For this report, the substitution energy and change in volume per atom of 12 point defects in crystals that contain indium were calculated with PET-MAD-S 1.6+D3(BJ) using UPET, and the results are collected in the following table.

| crystal | crystal structure | defect | substitution energy (eV) | change in volume (%) |
|---|---|---|---|---|
| Al2Ga3InN6 | Pm | Sc-doped, cell of 24 atoms | -0.2 | 2.79 |
| LiIn2AgTe4 | I-4 | Cd-doped, cell of 32 atoms | 1.2 | 1.41 |
| GaInSe2 | Pm | Mg-doped, cell of 32 atoms | -0.5 | 0.95 |
| InAs | Pa-3 | Sn-doped, cell of 32 atoms | 0.4 | 0.46 |
| In3AsP2 | Pmm2 | Ge-doped, cell of 24 atoms | 1.5 | 0.20 |
| InP | zinc blende | Hg-doped, cell of 32 atoms | 1.3 | -0.23 |
| InSiTe3 | P-31m | Cd-doped, cell of 30 atoms | 0.3 | -0.48 |
| AlIn3P4 | P-43m | Si-doped, cell of 32 atoms | 1.3 | -0.68 |
| Sc2Ga3InN6 | Pm | Al-doped, cell of 24 atoms | -2.2 | -0.92 |
| GaIn3Te2Se2 | P3m1 | Al-doped, cell of 32 atoms | -0.1 | -1.00 |
| Sc3Zn2InO8 | Cm | Ti-doped, cell of 28 atoms | 0.9 | -1.39 |
| Y2ScInN4 | R3m | Ti-doped, cell of 32 atoms | -3.3 | -1.41 |

Comparing the substitution energy with the change in volume per atom, no clear relation between the two can be seen for these crystals. It is assumed that the defects are neutral, and the energies correspond to exchanging atoms with the pure elements.